The table covers 11 point defects in crystals that contain germanium. For each one it lists the maximum atomic spin moment and maximum gap near the Fermi level, as calculated in the unnamed plane-wave code with r2SCAN+D3(BJ)-ATM. Before these calculations, the structures had been relaxed with r2SCAN, which is not the method used for the values here.

| crystal | crystal structure | defect | max. spin moment of an atom (μB) | max. gap near the Fermi level (eV) |
|---|---|---|---|---|
| SiGe3O8 | P2/m | Ge vacancy (site 2 of 2), cell of 47 atoms | 0.661 | 2.7 |
| Th2SiGeO8 | I-4m2 | In-doped, cell of 48 atoms | 0.049 | 4.8 |
| GeSnO4 | P2/c | Sn vacancy, cell of 23 atoms | 0.702 | 1.2 |
| SiGe5N8 | I-4 | N vacancy (next to 2 Ge and 1 Si), cell of 27 atoms | 0.099 | 0.9 |
| MgZnGe2O6 | R3 | N-doped, cell of 40 atoms | 0.603 | 1.8 |
| Al2Ga2GeO8 | C2/m | Ga vacancy, cell of 25 atoms | 0.716 | 2.8 |
| ZnGeN2 | Pna2_1 | Ag-doped, cell of 32 atoms | 0.257 | 1.6 |
| Si2Ge3SnN8 | Pm | Ge vacancy (site 3 of 3), cell of 27 atoms | 0.702 | 1.1 |
| CaTiGeO5 | C2/c | Ta-doped, cell of 32 atoms | 0.368 | 3.3 |
| Mg2HfGeO6 | R3 | Bi-doped, cell of 40 atoms | 0.185 | 2.6 |
| SiGeO4 | C2 | 12.5% Al | 0.235 | 4.4 |

If we sort the table by maximum atomic spin moment, the Ga vacancy in Al2Ga2GeO8 comes out on top with 0.716 μB and In-doped Th2SiGeO8 at the bottom with 0.049 μB. In this table there is no clear relation between maximum atomic spin moment and maximum gap near the Fermi level.